Calculated elastic constant C13, elastic constant C44 and Young's modulus of crystals that contain antimony

I used SevenNet with SevenNet-l3i5 to calculate the elastic constant C13, elastic constant C44 and Young's modulus for 12 crystals that contain antimony. The table gives the values I obtained.

| crystal | C13 (GPa) | C44 (GPa) | Young's modulus (GPa) |
|---|---|---|---|
| Na2TaSbO6 (R-3) | 87.08 | 59.6 | 190.58 |
| MgPbSb4O12 (P-31m) | 51.92 | 38.7 | 124.27 |
| CdPbSb4O12 (P-31m) | 52.82 | 31.9 | 111.03 |
| Ga3SbAsP (P3m1) | 36.36 | 26.4 | 73.79 |
| AlGaSbAs (R3m) | 31.58 | 21.6 | 63.66 |
| Sc6BiSb (P-6m2) | 51.82 | 23.1 | 60.17 |
| GaInSbAs (P3m1) | 28.42 | 17.6 | 50.51 |
| Zr6BiSb (P-6m2) | 81.84 | 11.3 | 49.08 |
| ScAlSb2 (P4/mmm) | 23.96 | 5.6 | 44.61 |
| AuPdSnSb (P3m1) | 71.20 | 15.7 | 43.82 |
| Hf6BiSb (P-6m2) | 92.56 | 12.2 | 43.53 |
| Sr2SbCl (P4/mmm) | 8.99 | 4.1 | 28.49 |

There is a rough trend in the table. The crystals with a higher elastic constant C44 usually also have a higher Young's modulus. For AuPdSnSb and Zr6BiSb, the relation is reversed. The elastic constant C44 of AuPdSnSb is higher (15.7 GPa against 11.3 GPa), but its Young's modulus is lower (43.82 GPa against 49.08 GPa). If I only take the 3 crystals that contain oxygen, the mean Young's modulus is 141.96 GPa. The other crystals give a mean of 50.85 GPa. The Young's modulus ranges from 28.49 GPa for Sr2SbCl to 190.58 GPa for Na2TaSbO6.